We report the minimum direct gap, electron affinity and ionisation energy of 11 films that contain phosphorus. Every value results from a calculation with HSE06 in VASP. We relax all crystal structures with LDA before these calculations.

```
crystal           crystal structure                    film  minimum direct gap (eV)  electron affinity (eV)  ionisation energy (eV)
In3AsP2(11-20)                 P3m1                   4.2 Å                      2.5                   3.305                     5.6
In3SbAsP(100)                  Imm2                   4.3 Å                      1.8                   3.343                     5.1
AlIn2As2P(010)                   Cm                   4.1 Å                      2.5                   3.375                     5.8
Al2PN(11-20)                   P3m1                   5.2 Å                      2.5                   3.498                     5.9
Ga4SbAsP2(11-20)                  –  8 Å, As at the surface                      1.9                   3.811                     5.4
In3As2P(010)                   Imm2                  19.0 Å                      1.4                   3.885                     5.3
AlInAsP(11-20)                  R3m                  10.1 Å                      2.0                   4.123                     5.6
AlB3As2P2(11-20)                R3m                   8.5 Å                      1.6                   4.435                     5.5
AlP(110)                zinc blende                   9.6 Å                      2.0                   4.535                     6.2
Os2P2NCl(010)                    Pc                   5.6 Å                      1.3                   4.674                     5.4
Ga3SbP2(11-20)                 P3m1                   6.0 Å                      0.8                   4.705                     5.5
```

The minimum direct gap and the ionisation energy follow a common trend: where the minimum direct gap is larger, the ionisation energy is usually higher too. One exception is In3SbAsP(100): its minimum direct gap is larger than that of Ga3SbP2(11-20) (1.8 eV against 0.8 eV), yet its ionisation energy is lower (5.1 eV against 5.5 eV).